Volume per atom, minimum direct gap and effective hole mass computed for crystals that contain lead

Calculations with PBE in Quantum ESPRESSO gave the volume per atom, minimum direct gap and effective hole mass of the 14 crystals that contain lead listed here.

```
crystal	structure	volume per atom (Å³)	minimum direct gap (eV)	hole mass (mₑ)
MoPb2O5	C2/m	18.580	3.11	2.44
ZrTiPb2O6	Imm2	13.840	2.83	0.55
ZrSnPb2O6	P4mm	14.590	2.53	0.73
TiSnPb2O6	Imm2	13.612	2.45	0.70
SiPb2O4	I4/mmm	13.420	2.13	0.89
Sr2TiPbO6	Fm-3m	13.813	1.78	1.20
RbPbBr3	cubic perovskite	42.861	1.77	0.17
CsPbI3	P4/mbm	50.788	1.59	0.24
TiPbSO2	P4mm	17.135	1.53	0.52
Cs2SnPbCl6	P4/mmm	36.672	1.46	0.16
TlPbI3	cubic perovskite	50.900	1.42	0.14
CdPbSe2	Pmn2_1	29.269	1.31	0.54
CdPbSeS	R3m	25.190	0.93	0.47
SiPbC2	P6_3mc	14.341	0.64	0.27
```

- The crystals with the larger volume per atom generally had the smaller effective hole mass.
- Compared with ZrTiPb2O6, MoPb2O5 had a larger volume per atom, 18.580 Å³ against 13.840 Å³, but a larger effective hole mass, 2.44 mₑ against 0.55 mₑ, contrary to the tendency.
- Taken separately, the 7 crystals that contain oxygen averaged 14.999 Å³ in volume per atom, while the others averaged 35.717 Å³.